A comparison of change in volume per atom and distance to the site's neighbours across point defects in crystals that contain indium

The table below lists the change in volume per atom and distance to the site's neighbours of 9 point defects in crystals that contain indium, all calculated with r2SCAN in the unnamed plane-wave code.

| crystal | crystal structure | defect | change in volume (%) | mean distance to neighbours (Å) |
|---|---|---|---|---|
| In2Pt | antifluorite | 6.25% Sn | 1.554 | 2.98 |
| InSb | wurtzite | Te-doped, cell of 36 atoms | 1.276 | 2.96 |
| InCuSe2 | I-42d | Bi-doped, cell of 32 atoms | 1.643 | 2.82 |
| In4PN3 | P-43m | S-doped, cell of 32 atoms | 0.057 | 2.51 |
| In2CO | R3m | P-doped, cell of 28 atoms | 3.138 | 2.50 |
| NbInO4 | P2/c | Se-doped, cell of 24 atoms | 7.159 | 2.47 |
| Y3Sc2InN6 | P3m1 | Mg-doped, cell of 36 atoms | -1.383 | 2.37 |
| InAlN2 | Cm | P-doped, cell of 32 atoms | 3.860 | 2.32 |
| InTlP2 | Cm | Si-doped, −2% biaxial strain in the (11-20) plane, cell of 36 atoms | -0.653 | 2.31 |

The change in volume per atom ranges from -1.383 % for Mg-doped Y3Sc2InN6 up to 7.159 % for Se-doped NbInO4. For these crystals, the distance to the site's neighbours and the change in volume per atom seem to vary independently of each other. P-doped InAlN2 and Si-doped InTlP2 have almost the same distance to the site's neighbours (2.32 Å and 2.31 Å), but their change in volume per atom differs clearly, at 3.860 % and -0.653 %.